### Point defects in crystals that contain cadmium: maximum gap near the Fermi level and substitution energy

Below are maximum gap near the Fermi level and substitution energy of 7 point defects in crystals that contain cadmium. The values come from r2SCAN calculations run in GPAW.

| crystal | crystal structure | defect | max. gap near the Fermi level (eV) | substitution energy (eV) |
|---|---|---|---|---|
| HgCdTe2 | P-4m2 | Sb-doped, cell of 32 atoms | 0.31 | 1.3 |
| CdAs2 | I4_122 | Cu-doped, cell of 24 atoms | 0.58 | 1.3 |
| Cd4Se3S | P3m1 | Te-doped, cell of 32 atoms | 0.98 | 0.5 |
| CdS | wurtzite | Au-doped, cell of 36 atoms | 1.05 | 2.8 |
| MgCdTe2 | P3m1 | Bi-doped, cell of 36 atoms | 1.30 | 2.3 |
| Zn5CdS6 | P3m1 | As-doped, cell of 36 atoms | 2.02 | 2.6 |
| CsCdBr3 | P6_3/mmc | Sb-doped, cell of 30 atoms | 2.82 | 3.1 |

Substitution energy is highest for Sb-doped CsCdBr3, at 3.1 eV, and lowest for Te-doped Cd4Se3S, at 0.5 eV. Substitution energy and maximum gap near the Fermi level tend to rise together: where substitution energy is higher, maximum gap near the Fermi level is usually larger. Sb-doped HgCdTe2 and Te-doped Cd4Se3S break the pattern. Substitution energy: 1.3 eV for Sb-doped HgCdTe2, 0.5 eV for Te-doped Cd4Se3S. Maximum gap near the Fermi level: 0.31 eV for Sb-doped HgCdTe2, 0.98 eV for Te-doped Cd4Se3S, so the maximum gap near the Fermi level of Sb-doped HgCdTe2 is smaller.